The 11 films with (100) faces that contain oxygen in the table are listed with their minimum direct gap, electron affinity, ionisation energy and mean nearest-neighbour distance. These were obtained from calculations with PBE in GPAW.

\begin{tabular}{lrrrrrr}
\hline
crystal & crystal structure & film & minimum direct gap (eV) & electron affinity (eV) & ionisation energy (eV) & mean nearest-neighbour distance (Å) \\
\hline
KClO3(100) & Pnma & 20.7 Å & 5.36 & 1.17 & 6.5 & 1.788 \\
HfO2(100) & P4\_2/mnm & 9.7 Å & 4.17 & 3.58 & 7.7 & 2.022 \\
Si3Se2O4(100) & – & 8 Å, Se at the surface & 3.60 & 2.34 & 5.8 & 1.769 \\
Sr2ZrTiO6(100) & I4/m & 5.7 Å & 3.57 & 1.83 & 5.4 & 2.025 \\
ZrO2(100) & P4\_2/nmc & 5.4 Å & 2.66 & 2.28 & 4.9 & 2.057 \\
Zr2Ti2SeO7(100) & – & 8 Å, Se at the surface & 2.49 & 4.48 & 7.0 & 1.970 \\
Sr2HfSnO6(100) & I4/m & 8.7 Å & 2.48 & 3.47 & 5.9 & 2.126 \\
TiO2(100) & rutile & 7.0 Å & 2.08 & 5.69 & 7.8 & 1.885 \\
SnO2(100) & rutile & 4.8 Å & 1.91 & 6.22 & 8.0 & 2.026 \\
NaAuO2(100) & C2/m & 8.9 Å & 1.32 & 4.60 & 5.5 & 2.144 \\
CaSc2CO2(100) & I4/mmm & 3.9 Å & 0.51 & 1.86 & 2.4 & 2.100 \\
\hline
\end{tabular}

The mean nearest-neighbour distance tends to fall as the minimum direct gap rises. Compare Sr2ZrTiO6(100) with TiO2(100): the minimum direct gap is 3.57 eV and 2.08 eV, so Sr2ZrTiO6(100) has the larger minimum direct gap. The mean nearest-neighbour distance of Sr2ZrTiO6(100) (2.025 Å) is nevertheless larger than that of TiO2(100) (1.885 Å). Likewise, Sr2HfSnO6(100) has a larger minimum direct gap than SnO2(100) (2.48 eV vs. 1.91 eV) and nevertheless a larger mean nearest-neighbour distance (2.126 Å vs. 2.026 Å). The mean nearest-neighbour distance ranges from 1.769 Å for Si3Se2O4(100) to 2.144 Å for NaAuO2(100).